### Computed values of effective electron mass and minimum direct gap for crystals that contain zinc

In the following table I have gathered the effective electron mass and minimum direct gap of 10 crystals that contain zinc, which were obtained from PBE calculations carried out in FLEUR. While the other values come from the calculations, the mean atomic mass is fixed by the formula of each crystal.

```
crystal	structure	electron mass (mₑ)	mean atomic mass (u)	minimum direct gap (eV)
Zn2CdTe3	P3m1	0.066	104.33	0.715
ZnPb2Se2S	I-4m2	0.544	111.63	1.021
Zn2Cd2SeS3	P3m1	0.122	66.34	1.085
ZnSnO3	R32	0.172	46.42	1.140
MgZn3O4	Pmm2	0.204	35.56	1.190
ZnCr2O4	I4_1/amd	0.922	33.34	1.359
LiZnP	half-Heusler	0.323	34.43	1.509
ZnPbS2	P3m1	0.449	84.17	1.705
Zn2SiO4	I4/mmm	0.278	31.83	2.201
Mg7ZnO8	P2/m	0.338	22.72	3.638
```

There is a tendency in the table for a higher mean atomic mass to go together with a smaller minimum direct gap, even if not every crystal fits it. ZnPbS2 does not follow this trend, however: its mean atomic mass is higher than that of MgZn3O4 (84.17 u against 35.56 u), yet its minimum direct gap, 1.705 eV, is larger than the 1.190 eV of MgZn3O4. The two ends of the range of minimum direct gap are Mg7ZnO8, with the largest minimum direct gap of 3.638 eV, and Zn2CdTe3, with the smallest minimum direct gap of 0.715 eV.